Elastic constant C13, formation energy and bulk modulus of crystals that contain germanium

For 13 crystals that contain germanium, the elastic constant C13, formation energy and bulk modulus below were computed with PET-OMat-S using UPET.

| crystal | structure | C13 (GPa) | formation energy (eV/atom) | bulk modulus (GPa) |
|---|---|---|---|---|
| TiGe3C4 | P3m1 | 68.35 | 0.2748 | 160 |
| Ge3Pb | P-6m2 | 28.05 | 0.1734 | 45 |
| Ga3Ge2 | P4/mbm | 39.36 | 0.1651 | 51 |
| Ge2SnPb | R3m | 20.35 | 0.1522 | 40 |
| GeSn | P3m1 | 20.68 | 0.0780 | 42 |
| Si7Ge3 | I-4m2 | 48.20 | 0.0129 | 77 |
| Zn2Ru4GeSn | P4/mmm | 135.35 | -0.0132 | 178 |
| Fe3Ge2 | P-6m2 | 54.76 | -0.0730 | 133 |
| Mn6GaGe | P4/mmm | 127.22 | -0.1011 | 143 |
| Fe6SiGe | P4/mmm | 142.60 | -0.1790 | 164 |
| Co2Ni6Si3Ge | P3m1 | 112.15 | -0.4032 | 202 |
| Hf3Co3SiGe2 | P-6 | 140.14 | -0.6827 | 169 |
| Ti4ZnGeC2 | P-6m2 | 60.34 | -0.7179 | 132 |

The bulk modulus ranges from 40 GPa for Ge2SnPb to 202 GPa for Co2Ni6Si3Ge. The bulk modulus mostly rises with the elastic constant C13: a higher elastic constant C13 tends to come with a higher bulk modulus. Fe6SiGe goes against this: its elastic constant C13 is higher than that of Co2Ni6Si3Ge (142.60 GPa against 112.15 GPa), yet its bulk modulus is lower (164 GPa against 202 GPa).